We ran PBEsol calculations in VASP 6.6.1 for 9 crystals of space group Fm-3m. The table gives the resulting density and formation energy for each of them.

```
crystal,density (g/cm³),formation energy (eV/atom)
Hg3Bi,13.46,0.06
Ni3Pd,10.09,0.13
TaSnPb2O6,9.91,-1.79
Lu2TiAlO6,8.23,-3.03
Ca2TiTaO6,5.58,-3.09
SrLaNi2S6,4.89,-0.98
SrCaSn2Se6,4.87,-0.62
Cs2GaCuCl6,4.21,-1.38
Mg2Sc6C,2.86,-0.20
```

- In this table, the density and the formation energy show no clear relation.
- The highest formation energy in the table belongs to Ni3Pd, with 0.13 eV/atom, and the lowest to Ca2TiTaO6, with -3.09 eV/atom.
- Among the entries, 3 crystals contain oxygen. Their formation energy averages -2.64 eV/atom, and that of the other crystals -0.50 eV/atom.